# How crystals of space group Fmm2 that contain phosphorus compare in density, mean nearest-neighbour distance and formation energy

For 10 crystals of space group Fmm2 that contain phosphorus, we calculated the density, mean nearest-neighbour distance and formation energy. The calculations used PBE+D3(BJ) and were carried out in VASP. The mean atomic mass needs no simulation. Each formula determines it.

| crystal | density (g/cm³) | mean atomic mass (u) | mean nearest-neighbour distance (Å) | formation energy (eV/atom) |
|---|---|---|---|---|
| AlB6PN6 | 2.31 | 14.78 | 1.4904 | −0.7947 |
| TiCu2P2Cl2 | 3.67 | 43.97 | 2.2185 | −0.3908 |
| Cu2PbP2Cl2 | 5.03 | 66.73 | 2.3256 | −0.2099 |
| Cu2SiP2Cl2 | 3.26 | 41.15 | 2.1501 | −0.1888 |
| Cu2SnP2Cl2 | 4.36 | 54.09 | 2.3335 | −0.1884 |
| BP | 2.19 | 20.89 | 1.8440 | 0.0247 |
| AlB6P7 | 2.24 | 22.05 | 1.8725 | 0.0921 |
| AlB7P8 | 2.26 | 21.90 | 1.8811 | 0.1473 |
| InB6P7 | 2.81 | 28.32 | 1.8839 | 0.1702 |
| AlB4P5 | 2.18 | 22.51 | 1.9562 | 0.3965 |

The mean nearest-neighbour distance is largest for Cu2SnP2Cl2 (2.3335 Å) and smallest for AlB6PN6 (1.4904 Å). As a rule, the mean nearest-neighbour distance is larger where the mean atomic mass is higher. Cu2PbP2Cl2 and Cu2SnP2Cl2 break the pattern. The mean atomic mass of Cu2PbP2Cl2, 66.73 u, is higher than the 54.09 u of Cu2SnP2Cl2. Even so, its mean nearest-neighbour distance is smaller: 2.3256 Å against 2.3335 Å.